Here we look at 14 crystals of three elements. For each one, PBEsol calculations in Quantum ESPRESSO 7.5 gave the formation energy, minimum direct gap, volume per atom and density shown in the table.

```
crystal	structure	formation energy (eV/atom)	minimum direct gap (eV)	volume per atom (Å³)	density (g/cm³)
Zn3HgTe4	R3m	-0.30	0.3	29.563	6.369
LiAgS	half-Heusler	-0.69	0.4	17.084	4.759
Ga5InN6	P3m1	-0.47	0.8	12.016	6.305
CaCo2S4	spinel	-0.77	0.9	17.722	3.831
AlIn4P5	I-4m2	-0.27	0.9	24.247	4.391
Al4As3P	Pmm2	-0.47	1.3	22.250	3.393
Sc4InN5	R-3m	-1.64	1.3	11.414	5.306
TiSiO4	Pmn2_1	-2.93	1.7	9.094	4.259
SnTeO4	Cmmm	-1.23	1.7	13.405	6.407
LiScTe2	R3m	-0.89	1.8	32.382	3.937
Na2TiO3	Immm	-2.36	1.8	10.605	3.701
ScBiO3	R32	-2.34	2.3	13.836	7.247
ZrTiO4	I-4m2	-3.29	2.5	12.752	4.408
HfTiO4	I4_1/a	-3.39	3.4	10.504	7.650
```

Compare the minimum direct gap and formation energy columns: a larger minimum direct gap tends to go with a lower formation energy. An exception is AlIn4P5: its minimum direct gap is larger than that of LiAgS (0.9 eV against 0.4 eV), yet its formation energy is higher (−0.27 eV/atom against −0.69 eV/atom). Take the 4 crystals that contain titanium. Their mean formation energy is −2.99 eV/atom, against −0.91 eV/atom for the others.